Computed density and volume per atom, crystals of two elements

For 13 crystals of two elements, density and volume per atom were calculated with PBE, using the unnamed code. The results are collected below. The mean atomic mass needs no calculation, since it follows from each formula.

```
crystal    structure  mean atomic mass (u)  density (g/cm³)  volume per atom (Å³)
SrMn3     Cu3Au type                  63.1             5.35                  19.6
Mg3B          I4/mmm                  20.9             2.05                  17.0
AuAs3     Cu3Au type                 105.4             9.07                  19.3
SnTe3          Fm-3m                 125.4             7.23                  28.8
WGe5          P4/mmm                  91.2             6.83                  22.2
PbO      zinc blende                 111.6             8.16                  22.7
GaGe     zinc blende                  71.2             4.83                  24.4
Bi3F          P4/mmm                 161.5            10.41                  25.8
GeCl5         P4/mmm                  41.6             2.50                  27.7
Si5N              Cm                  25.7             2.56                  16.7
BP             I-4m2                  20.9             2.95                  11.8
Nb2H3           R-3c                  37.8             7.06                   8.9
MoF          WC type                  57.5             7.68                  12.4
```

- SnTe3 has the largest volume per atom in the table (28.8 Å³), and Nb2H3 has the smallest volume per atom (8.9 Å³).
- For most crystals, the higher the mean atomic mass, the larger the volume per atom.
- The trend does not always hold. AuAs3 has a higher mean atomic mass than GeCl5 (105.4 u against 41.6 u), yet its volume per atom is smaller: 19.3 Å³ compared with 27.7 Å³.
- The tendency likewise fails for Nb2H3 and Mg3B. With 37.8 u against 20.9 u, Nb2H3 has the higher mean atomic mass, while its volume per atom (8.9 Å³) is smaller than that of Mg3B (17.0 Å³).
- The 3 crystals that contain germanium have a mean volume per atom of 24.8 Å³, the others one of 18.3 Å³.